The table lists the volume per atom, bulk modulus, elastic constant C11 and maximum zone-centre phonon frequency without LO shift of 16 crystals of three elements, calculated at the MACE-MPA-0 level with MACE.

<table>
<tr><th>crystal</th><th>volume per atom (Å³)</th><th>bulk modulus (GPa)</th><th>C11 (GPa)</th><th>max. phonon at Γ, no LO shift (cm⁻¹)</th></tr>
<tr><td>HfNb4N5 (I4/mmm)</td><td>11.20</td><td>313</td><td>472.2</td><td>557.09</td></tr>
<tr><td>Si4SnC5 (R3m)</td><td>11.63</td><td>190</td><td>372.7</td><td>821.59</td></tr>
<tr><td>AlFeCo2 (P4/mmm)</td><td>11.74</td><td>184</td><td>294.4</td><td>306.76</td></tr>
<tr><td>TaAlN2 (P3m1)</td><td>11.80</td><td>225</td><td>339.6</td><td>658.67</td></tr>
<tr><td>FeCo2Pt2 (I4/mmm)</td><td>13.22</td><td>210</td><td>316.1</td><td>213.20</td></tr>
<tr><td>Zn2RhRu (Heusler)</td><td>13.89</td><td>150</td><td>207.1</td><td>193.87</td></tr>
<tr><td>Fe6Pd5Pt (P4/mmm)</td><td>14.04</td><td>173</td><td>307.4</td><td>229.79</td></tr>
<tr><td>Ti3Al2Cu2 (I4mm)</td><td>14.87</td><td>130</td><td>181.7</td><td>278.16</td></tr>
<tr><td>Zn2AgAu (Heusler)</td><td>16.07</td><td>103</td><td>107.5</td><td>134.89</td></tr>
<tr><td>Y3TiO6 (P-62m)</td><td>17.62</td><td>87</td><td>107.5</td><td>613.28</td></tr>
<tr><td>TiTaNb2 (P4mm)</td><td>17.95</td><td>135</td><td>173.4</td><td>201.81</td></tr>
<tr><td>V2HgS4 (spinel)</td><td>20.17</td><td>71</td><td>99.0</td><td>334.73</td></tr>
<tr><td>Pb2SO (R-3m)</td><td>22.23</td><td>70</td><td>84.4</td><td>265.15</td></tr>
<tr><td>InNiSn2 (P-6m2)</td><td>23.00</td><td>56</td><td>81.7</td><td>178.96</td></tr>
<tr><td>GaInSb2 (P4/mmm)</td><td>26.48</td><td>48</td><td>73.4</td><td>121.48</td></tr>
<tr><td>Mn5HgTe6 (P3m1)</td><td>34.00</td><td>40</td><td>56.0</td><td>170.84</td></tr>
</table>

The bulk modulus ranges from 40 GPa for Mn5HgTe6 to 313 GPa for HfNb4N5. With some exceptions, the crystals with a higher bulk modulus also show a higher elastic constant C11. One departure from the trend concerns AlFeCo2 and Fe6Pd5Pt: the bulk modulus of AlFeCo2 is higher (184 GPa versus 173 GPa), yet its elastic constant C11 (294.4 GPa) is lower than that of Fe6Pd5Pt (307.4 GPa).